# Computed work function and density of states near the Fermi level for a set of films with (100) faces

Calculations with PBEsol in GPAW 26.7.0 provide the work function and density of states near the Fermi level of 15 films with (100) faces, which are set out in the table below. The crystal structures used in these calculations had previously been relaxed with PBE.

```
crystal          crystal structure                     film  work function (eV)  DOS within 0.2 eV of the Fermi level (states/eV per atom)
ZnAl4Cu(100)                  I422                    6.2 Å                 4.4                                                       0.27
AgAu5(100)                       –  14 Å, Au at the surface                 5.0                                                       0.28
WMoSi4(100)                   C2/m                   15.8 Å                 4.5                                                       0.32
CoNiSiGe(100)                 P2_1                   13.7 Å                 4.8                                                       0.46
TiTaSiGe(100)                 Pmmn                    7.2 Å                 4.1                                                       0.55
WP(100)                       Pnma                    5.8 Å                 5.1                                                       0.57
In3BiSb2(100)                    –   7 Å, Sb at the surface                 4.2                                                       0.59
WP2(100)                    Cmc2_1                    9.6 Å                 4.9                                                       0.61
FeCoB2(100)                 Pmn2_1                    4.5 Å                 5.0                                                       0.67
Hf4CN(100)                    Cmmm                    7.6 Å                 3.7                                                       0.83
TiGa3(100)                  I4/mmm                    5.7 Å                 4.4                                                       0.86
MgZr2TiBi2(100)               Immm                    8.3 Å                 3.9                                                       0.93
TiCu(100)                   P4/nmm                    4.7 Å                 3.7                                                       1.14
Pd2Pt2Ru(100)                    –   8 Å, Ru at the surface                 5.1                                                       1.61
Pd3Pt2(100)                      –   8 Å, Pd at the surface                 5.3                                                       2.07
```

No clear relation between the density of states near the Fermi level and the work function emerges from these results. The mean work function is 4.0 eV among the 4 crystals that contain titanium and 4.7 eV among those that do not.